Point defects in crystals that contain oxygen: substitution energy and change in volume per atom

The table lists the substitution energy and change in volume per atom of 15 point defects in crystals that contain oxygen. All values were calculated with PBE in Quantum ESPRESSO.

```
crystal    crystal structure                      defect  substitution energy (eV)  change in volume (%)
LuTaO4                  P2/c  Ir-doped, cell of 24 atoms                     8.816                -0.529
TiO2                   Fd-3m  Ge-doped, cell of 24 atoms                     4.354                -1.610
SrSnO3      cubic perovskite  Bi-doped, cell of 40 atoms                     2.903                 2.777
ZrHfO4                 P-4m2  Si-doped, cell of 24 atoms                     2.797                -3.396
NaLiNb2O6                 R3   W-doped, cell of 40 atoms                     2.559                -0.526
TaNbO5                    Pm   W-doped, cell of 28 atoms                     2.307                -0.472
SnO2                P4_2/mnm  In-doped, cell of 24 atoms                     2.129                 1.674
MgZnGeO4                Imma  Cu-doped, cell of 28 atoms                     2.119                -0.205
Li2NbBiO6                 R3  Mo-doped, cell of 40 atoms                     1.732                 0.460
Sr2ZrTiO6               I4/m  Sc-doped, cell of 40 atoms                     1.686                 1.788
CsHSO4                P2_1/c   F-doped, cell of 28 atoms                     0.355                 6.090
Ga2O3                   R-3c  Si-doped, cell of 40 atoms                    -0.293                 0.268
BaTiO3                  Amm2   F-doped, cell of 30 atoms                    -0.327                -1.739
Zr4H7O                 P-43m  Sc-doped, cell of 24 atoms                    -0.656                -0.498
ZnCdO2                  P3m1  Al-doped, cell of 32 atoms                    -3.265                -0.468
```

Knowing the change in volume per atom of a crystal in this table does not help predict its substitution energy. Of all crystals listed, Ir-doped LuTaO4 has the highest substitution energy (8.816 eV). Al-doped ZnCdO2 has the lowest substitution energy (-3.265 eV). The defects considered here carry no charge. Atoms removed or added are exchanged with the pure elements.